Ionisation energy, surface energy and band gap, calculated for films with (001) faces

For each of 9 films with (001) faces, the table gives the ionisation energy, surface energy and band gap as calculated with PBEsol in GPAW with local orbitals.

| crystal | crystal structure | film | ionisation energy (eV) | surface energy (J/m²) | band gap (eV) |
|---|---|---|---|---|---|
| SnTe(001) | rock salt | 12.5 Å | 3.96 | 0.3 | 0.38 |
| PbSe(001) | rock salt | 12.3 Å | 4.37 | 0.3 | 0.88 |
| TiCu4S4(001) | I-42m | 20.9 Å | 5.63 | 0.4 | 0.95 |
| AgF(001) | rock salt | 4.9 Å | 5.86 | 0.4 | 0.20 |
| MgS(001) | rock salt | 10.4 Å | 5.77 | 0.6 | 2.89 |
| PtP2(001) | Pa-3 | 5.7 Å | 5.50 | 1.5 | 0.51 |
| ZrO2(001) | Pnma | 6.5 Å | 6.85 | 1.5 | 3.37 |
| HfO2(001) | P2_1/c | 10.4 Å | 7.16 | 1.9 | 3.65 |
| SiO2(001) | rutile | 8.0 Å | 6.64 | 2.9 | 2.35 |

Values of band gap range from 0.20 eV for AgF(001) to 3.65 eV for HfO2(001). As a tendency, a higher ionisation energy goes with a larger band gap. AgF(001) and PbSe(001) run against this: AgF(001) has the higher ionisation energy (5.86 eV against 4.37 eV), yet its band gap is smaller, 0.20 eV against 0.88 eV. The ionisation energy is almost equal for AgF(001) and MgS(001), at 5.86 eV and 5.77 eV, yet their band gap differs clearly, 0.20 eV against 2.89 eV. Splitting the table, the 3 crystals that contain oxygen give a mean band gap of 3.12 eV, and the rest give 0.97 eV.